The table lists work function, density of states near the Fermi level and surface energy for 12 films with (11-20) faces, all computed with LDA in SIESTA.

```
crystal,crystal structure,film,work function (eV),DOS within 0.2 eV of the Fermi level (states/eV per atom),surface energy (J/m²)
CoNi(11-20),WC type,7.4 Å,4.52,1.393,3.494
Ti2C(11-20),R-3m,4.6 Å,2.90,1.001,3.423
HfTiN2(11-20),P-6m2,4.5 Å,3.41,0.646,3.326
MoN(11-20),P6_3/mmc,7.1 Å,4.25,0.585,3.070
LiIr(11-20),WC type,6.6 Å,3.59,0.941,2.663
AuPt(11-20),WC type,6.9 Å,5.22,0.731,2.215
Cd2NF(11-20),R-3m,5.2 Å,4.67,0.492,1.441
CaSiGe(11-20),R3m,7.8 Å,3.14,0.401,1.131
Mg(11-20),R-3m,9.6 Å,3.14,0.491,0.936
VGe2Sb(11-20),R3m,5.5 Å,4.37,0.472,0.760
AlInSbN(11-20),R3m,5.8 Å,4.71,0.160,0.648
NaTiAsCl(11-20),R3m,5.2 Å,3.77,0.574,0.585
```

Where the surface energy is higher, the density of states near the Fermi level is mostly higher as well. An exception: CaSiGe(11-20) has a higher surface energy than NaTiAsCl(11-20) (1.131 J/m², 0.585 J/m²), and still its density of states near the Fermi level is lower (0.401 states/eV per atom, 0.574 states/eV per atom). CoNi(11-20) has the highest density of states near the Fermi level (1.393 states/eV per atom), AlInSbN(11-20) the lowest (0.160 states/eV per atom).